Calculated substitution energy and distance to the site's neighbours for point defects in crystals that contain gallium

We calculated the substitution energy and distance to the site's neighbours of 10 point defects in crystals that contain gallium with PBE+D3(BJ), using the unnamed code. The results are summarized in the table.

| crystal | crystal structure | defect | substitution energy (eV) | mean distance to neighbours (Å) |
|---|---|---|---|---|
| Ga3InSe3S | P3m1 | Pb-doped, +2% biaxial strain in the (0001) plane, cell of 32 atoms | 1.377 | 2.78 |
| GaIn3Te2Se2 | P3m1 | Ge-doped, cell of 32 atoms | 0.973 | 2.74 |
| Ga2TeSe | P3m1 | Br-doped, cell of 48 atoms | 0.744 | 2.72 |
| Ga4TeSe2S | P3m1 | Br-doped, cell of 32 atoms | 0.889 | 2.69 |
| GaSe | R3m | Bi-doped, +2% biaxial strain in the (0001) plane, cell of 28 atoms | 1.886 | 2.68 |
| Ga4Te2SeS | P3m1 | Ge-doped, cell of 32 atoms | 1.087 | 2.62 |
| Ga2In2Se3S | P3m1 | Ge-doped, cell of 32 atoms | 1.358 | 2.60 |
| GaIn2Se3 | P1 | Ge-doped, cell of 36 atoms | 1.427 | 2.60 |
| Ga8Se7S | Cm | Ge-doped, cell of 32 atoms | 1.556 | 2.50 |
| Ga4Te3Se | P-3m1 | P-doped, cell of 48 atoms | 0.604 | 2.34 |

Of all entries, P-doped Ga4Te3Se shows the smallest distance to the site's neighbours, 2.34 Å, while Pb-doped Ga3InSe3S shows the largest, 2.78 Å. In this table, the substitution energy and the distance to the site's neighbours show no clear relation to each other.